This table covers 10 crystals that contain chlorine. It gives their densities, calculated with PBE+D3(BJ). The program was VASP 6.6.1. Mean atomic mass comes from the chemical formula alone, not from the calculations.

```
crystal           density (g/cm³)  mean atomic mass (u)
TlCl (rock salt)             5.91                   120
HCl (P1)                     1.19                    18
CsCl (CsCl type)             3.99                    84
CrClO (Pmmn)                 3.50                    34
CaClF (P4/nmm)               3.07                    32
HCl4 (Pm-3m)                 2.81                    29
WCl6 (R-3)                   3.64                    57
KCl (CsCl type)              2.33                    37
HfCl2 (R-3m)                 6.83                    83
HCl4 (Im-3m)                 2.53                    29
```

- The density ranges from 1.19 g/cm³ for HCl to 6.83 g/cm³ for HfCl2.
- There is a positive tendency. Where the mean atomic mass is higher, the density is mostly higher too.
- An exception: KCl has a higher mean atomic mass than CaClF (37 u against 32 u). Its density is lower all the same (2.33 g/cm³ against 3.07 g/cm³).
- The atoms of KCl are heavier on average, yet KCl is less dense than CaClF. The reason is volume. The volume per atom is 26.6 Å³ for KCl and 17.0 Å³ for CaClF. Density is mean atomic mass over volume per atom, so the larger volume decides it.
- A close mean atomic mass does not imply a close density. For CsCl the values are 84 u and 3.99 g/cm³. For HfCl2 they are 83 u and 6.83 g/cm³.
- For the 3 crystals that contain hydrogen, the density averages 2.18 g/cm³. The remaining crystals average 4.18 g/cm³.